We calculated the density and volume per atom of 9 crystals that contain silicon with PBE in VASP 6.6.1. The results are collected in the table. The mean atomic mass is not a calculated result but follows directly from the formula.

| crystal | structure | mean atomic mass (u) | density (g/cm³) | volume per atom (Å³) |
|---|---|---|---|---|
| Mg2Si3N3 | P3m1 | 21.9 | 2.78 | 13.06 |
| SiS4 | Pm-3m | 31.3 | 2.88 | 18.04 |
| Si6C | Fm-3m | 25.8 | 3.03 | 14.13 |
| Si2B | CdI2 type | 22.3 | 3.08 | 12.03 |
| Si6B | R-3 | 25.6 | 3.17 | 13.41 |
| SiC4 | P4/mmm | 15.2 | 3.20 | 7.91 |
| SiGe2S | P-6m2 | 51.4 | 4.54 | 18.78 |
| Zr2SiC2 | Immm | 46.9 | 6.06 | 12.86 |
| TiTa3Si8 | C222 | 67.9 | 7.75 | 14.57 |

As a tendency, the mean atomic mass is higher for the crystals with a larger volume per atom. The tendency fails for Si6C and Zr2SiC2. Although Si6C has the larger volume per atom, 14.13 Å³ against 12.86 Å³, its mean atomic mass of 25.8 u is lower than the 46.9 u of Zr2SiC2. For Mg2Si3N3 and Zr2SiC2, the volume per atom is 13.06 Å³ and 12.86 Å³, nearly the same, whereas the mean atomic mass is 21.9 u and 46.9 u. Averaged over the 3 crystals that contain carbon, the volume per atom is 11.63 Å³, compared with 14.98 Å³ for the rest. The largest volume per atom belongs to SiGe2S (18.78 Å³). The smallest belongs to SiC4 (7.91 Å³).